The table collects the calculated density, formation energy and volume per atom of 6 crystals of space group Pm, obtained with PBEsol as implemented in VASP. The column of mean atomic masses is given by the formula of each crystal rather than by the calculations.

| crystal | density (g/cm³) | formation energy (eV/atom) | volume per atom (Å³) | mean atomic mass (u) |
|---|---|---|---|---|
| Sn2Pb2SeS3 | 6.78 | −0.495 | 25.329 | 103.4 |
| Si10GeSn | 3.07 | 0.052 | 21.276 | 39.3 |
| Ba2TeSeO6 | 5.45 | −2.014 | 17.603 | 57.7 |
| ZnIn6SiN8 | 6.46 | −0.140 | 14.374 | 55.9 |
| Co3NiSi3Ge | 6.89 | −0.536 | 11.827 | 49.0 |
| TiCo4Ni3Si4 | 7.23 | −0.565 | 10.946 | 47.7 |

An inverse relation between volume per atom and density is seen: the crystals with a larger volume per atom mostly show a lower density. One deviation is seen for Sn2Pb2SeS3 compared with Ba2TeSeO6: the volume per atom is larger for Sn2Pb2SeS3 (25.329 Å³) than for Ba2TeSeO6 (17.603 Å³), whereas the density of Sn2Pb2SeS3 (6.78 g/cm³) is higher than that of Ba2TeSeO6 (5.45 g/cm³). Although Sn2Pb2SeS3 has the larger volume per atom, it is denser than Ba2TeSeO6. This is explained by the heavier atoms of Sn2Pb2SeS3, whose mean atomic mass is 103.4 u against 57.7 u for Ba2TeSeO6.